**Computed lattice parameter a and density for crystals of space group Fm-3m that contain selenium**

In the following table, 8 crystals of space group Fm-3m that contain selenium are compared by their lattice parameter a and density, as calculated with r2SCAN in VASP.

| crystal | a (Å) | density (g/cm³) |
|---|---|---|
| Rb2SeCl6 | 10.05 | 3.0 |
| SrCaSn2Se6 | 10.52 | 4.8 |
| Ag2SeBr6 | 10.07 | 5.0 |
| Ba2ScNbSe6 | 10.35 | 5.3 |
| La2TiAlSe6 | 9.87 | 5.7 |
| La2MnAlSe6 | 9.85 | 5.8 |
| Ba2MgWSe6 | 10.23 | 5.9 |
| ScTaPb2Se6 | 10.23 | 6.9 |

Within this set, the density does not follow the lattice parameter a in any recognizable way. The density of Rb2SeCl6 is 3.0 g/cm³, that of Ag2SeBr6 is 5.0 g/cm³, even though their lattice parameter a is nearly identical (10.05 Å and 10.07 Å). Among these crystals, SrCaSn2Se6 shows the largest lattice parameter a (10.52 Å), while La2MnAlSe6 shows the smallest (9.85 Å).